The table gives the maximum zone-centre phonon frequency without LO shift, minimum optical phonon frequency and bulk modulus of 8 crystals that contain copper, all of which I computed at the PBEsol level using CP2K.

```
crystal	max. phonon at Γ, no LO shift (cm⁻¹)	min. optical phonon at Γ (cm⁻¹)	bulk modulus (GPa)
CdCuAgSiS4 (I-4)	488.4	44.93	77
Cu2GeSe2S (Imm2)	301.4	104.80	72
Ba2CuTeSe6 (I4/m)	222.8	-37.65	45
ZrCu2Au (Heusler)	220.4	133.76	167
ZnCuP (half-Heusler)	219.8	123.32	110
ZrCu2Ag (Heusler)	215.3	138.00	140
CaCu4Sb12 (Im-3)	182.4	12.73	65
CuGeTeSe (P4/mmm)	149.0	-149.09	71
```

A higher minimum optical phonon frequency mostly goes along with a higher bulk modulus in this set. An exception is found for Cu2GeSe2S and CdCuAgSiS4: the minimum optical phonon frequency of Cu2GeSe2S is higher (104.80 cm⁻¹ against 44.93 cm⁻¹), yet its bulk modulus is lower (72 GPa against 77 GPa). At the upper end of the minimum optical phonon frequency values lies ZrCu2Ag with 138.00 cm⁻¹. At the lower end lies CuGeTeSe with -149.09 cm⁻¹. In the phonon frequencies I list in this table, a negative value stands for an imaginary frequency, which indicates that the structure is not stable in this form.